Calculated values of maximum zone-centre phonon frequency without LO shift, formation energy and elastic constant C12 for 6 crystals that contain protactinium are given below. All runs used MACE-MPA-0 in MACE.

```
crystal	structure	max. phonon at Γ, no LO shift (cm⁻¹)	formation energy (eV/atom)	C12 (GPa)
PaBa2YO6	Fm-3m	737	-3.487	71.3
PaBa2SmO6	Fm-3m	738	-3.438	67.7
PaBa2LaO6	Fm-3m	736	-3.405	66.4
PaBa2NdO6	Fm-3m	739	-3.401	64.0
PaPt3	P6_3/mmc	147	-1.045	198.7
PaSb2	P4/nmm	141	-0.534	85.7
```

A higher elastic constant C12 tended to go with a lower maximum zone-centre phonon frequency without LO shift in this table. Against this tendency, the maximum zone-centre phonon frequency without LO shift of PaBa2YO6 (737 cm⁻¹) was higher than that of PaBa2LaO6 (736 cm⁻¹), even though PaBa2YO6 had the higher elastic constant C12 (71.3 GPa against 66.4 GPa). The maximum zone-centre phonon frequency without LO shift ranged from 141 cm⁻¹ for PaSb2 up to 739 cm⁻¹ for PaBa2NdO6.